We calculated the work function, surface energy, mean nearest-neighbour distance and density of states near the Fermi level of 11 films that contain cobalt. The method was PBEsol. The program was GPAW. The results are collected in the table below.

| crystal | crystal structure | film | work function (eV) | surface energy (J/m²) | mean nearest-neighbour distance (Å) | DOS within 0.2 eV of the Fermi level (states/eV per atom) |
|---|---|---|---|---|---|---|
| CoNiCuRu(100) | I-4m2 | 5.3 Å | 5.0 | 2.752 | 2.4470 | 1.84 |
| CoCuSi4(11-20) | R-3m | 5.8 Å | 5.0 | 1.462 | 2.3235 | 0.52 |
| AlCo(110) | CsCl type | 10.0 Å | 5.0 | 2.420 | 2.4220 | 0.61 |
| CoNiSi2(001) | P2_1 | 13.3 Å | 4.8 | 1.491 | 2.3029 | 0.48 |
| CoMoGe2(100) | P2_1 | 4.8 Å | 4.8 | 1.531 | 2.4370 | 1.04 |
| FeCoB2(010) | Pmc2_1 | 11.7 Å | 4.8 | 3.502 | 1.9291 | 0.73 |
| TiAlCoCu(110) | Pmm2 | 4.4 Å | 4.6 | 1.723 | 2.3887 | 1.01 |
| Al2CoAg(110) | P4mm | 4.5 Å | 4.6 | 1.282 | 2.4489 | 0.82 |
| CoNiSiGe(001) | P2_1/m | 5.8 Å | 4.5 | 1.938 | 2.2843 | 0.57 |
| Ga3Co(100) | P4_2/mnm | 6.2 Å | 4.3 | 1.744 | 2.3664 | 0.77 |
| LuCoCuP2(100) | I-4m2 | 7.5 Å | 4.0 | 1.676 | 2.3220 | 0.53 |

Now compare the mean nearest-neighbour distance with the density of states near the Fermi level. Crystals with a larger mean nearest-neighbour distance mostly have a higher density of states near the Fermi level as well. This is a tendency, not a strict rule. The trend has exceptions, and CoCuSi4(11-20) and FeCoB2(010) are one example. CoCuSi4(11-20) has a larger mean nearest-neighbour distance than FeCoB2(010) (2.3235 Å versus 1.9291 Å). Still, the density of states near the Fermi level of CoCuSi4(11-20) is lower (0.52 states/eV per atom versus 0.73 states/eV per atom). Let us compare averages. The 3 crystals that contain silicon have a mean density of states near the Fermi level of 0.52 states/eV per atom. The rest have a mean density of states near the Fermi level of 0.92 states/eV per atom.